The table lists Fermi velocity, degree of spin polarisation near the Fermi level and maximum atomic spin moment for 11 crystals of two elements. All values were calculated with PW91 in FLEUR MaX-R8.1. Structure relaxation used a different method: PBEsol.

```
crystal   structure  mean Fermi velocity (×10⁵ m/s)  degree of spin polarisation (%)  max. spin moment of an atom (μB)
SmY       NiAs type                             0.8                            62.00                               5.8
FePd      CsCl type                             2.9                            83.17                               3.0
FePt      CsCl type                             3.3                            80.04                               3.0
Fe3Pt        P4/mmm                             2.6                            55.94                               2.8
MnZn3          Cmmm                             4.1                            41.95                               2.7
Fe3Ge         Fm-3m                             2.8                            17.75                               2.5
FeCu           R-3m                             3.7                            40.35                               2.3
Co2Pd          Immm                             2.9                            76.23                               1.8
CoCu3    Cu3Au type                             2.3                            69.30                               1.3
CoOs      CsCl type                             3.1                            63.31                               1.2
CoSi      CsCl type                             2.5                            55.21                               0.5
```

There is no clear pattern between the degree of spin polarisation near the Fermi level and the maximum atomic spin moment in this data. The 4 crystals that contain cobalt have a mean maximum atomic spin moment of 1.2 μB. The others average 3.2 μB.